Results for crystals of two elements: volume per atom and density

The table lists 11 crystals of two elements with their volume per atom and density, all calculated with WC in Quantum ESPRESSO.

| crystal | volume per atom (Å³) | density (g/cm³) |
|---|---|---|
| Ti3Cu (Pm-3n) | 15.0 | 5.7 |
| TaW (CsCl type) | 16.6 | 18.2 |
| CoSi (P2_13) | 10.6 | 6.8 |
| SnSb (rock salt) | 28.2 | 7.1 |
| AgAu (P4/mmm) | 16.9 | 15.0 |
| LiCl (rock salt) | 16.3 | 2.2 |
| Au2O (Pn-3m) | 17.2 | 13.2 |
| BeTe (rock salt) | 18.9 | 6.0 |
| K3P (Fm-3m) | 30.1 | 2.0 |
| Lu2O3 (P-3m1) | 12.0 | 11.0 |
| NbAl3 (I4/mmm) | 15.7 | 4.6 |

Sorted by volume per atom, the crystals show no clear pattern in their densities. Mean atomic mass (u) divided by volume per atom (Å³), then multiplied by 1.6605, gives the density in g/cm³. The volume per atom is almost equal for TaW (16.6 Å³) and LiCl (16.3 Å³), but the density is 18.2 g/cm³ for the first and 2.2 g/cm³ for the second.